The minimum direct gap and surface energy of 18 films that contain phosphorus have been calculated with r2SCAN, using the unnamed code. The results are collected in the following table.

| crystal | crystal structure | film | minimum direct gap (eV) | surface energy (J/m²) |
|---|---|---|---|---|
| BaZn2P2(100) | I4/mmm | 5.9 Å | 0.3 | 0.979 |
| NiAsP(010) | Pca2_1 | 5.6 Å | 0.3 | 0.783 |
| AlGaSbP(11-20) | R3m | 6.3 Å | 0.5 | 0.655 |
| BaAgP(11-20) | P6_3/mmc | 11.1 Å | 0.5 | 0.835 |
| CsCd4P3(11-20) | R-3m | 6.5 Å | 0.5 | 0.497 |
| In2PN(11-20) | P3m1 | 5.8 Å | 0.9 | 0.669 |
| BaNaP(10-10) | P-62m | 13.6 Å | 0.9 | 0.641 |
| ZnSnAsP(010) | Cc | 8.1 Å | 1.2 | 0.724 |
| Al2SbP(11-20) | P3m1 | 14.3 Å | 1.3 | 0.532 |
| InHgPSe(11-20) | R3m | 6.3 Å | 1.3 | 0.470 |
| BaCdPF(100) | P4/nmm | 13.1 Å | 1.5 | 0.730 |
| Ga2InAs2P(11-20) | P3m1 | 8.2 Å | 1.6 | 0.606 |
| ZnP2(100) | Pna2_1 | 13.8 Å | 1.9 | 0.614 |
| Al3In2P5(100) | Imm2 | 8.0 Å | 1.9 | 0.870 |
| AlGaIn2P4(010) | Cm | 8.1 Å | 2.0 | 0.799 |
| LaZnPO(101) | P4/nmm | 3.6 Å | 2.1 | 0.745 |
| In5AsP4(11-20) | R3m | 4.2 Å | 2.1 | 0.552 |
| Ga5As3P2(11-20) | R3m | 3.9 Å | 2.2 | 0.603 |

The surface energy ranges from 0.470 J/m² for InHgPSe(11-20) to 0.979 J/m² for BaZn2P2(100). The surface energy does not follow the minimum direct gap in any clear way here. The 4 crystals that contain barium have a mean surface energy of 0.796 J/m². For the others, the mean is 0.651 J/m².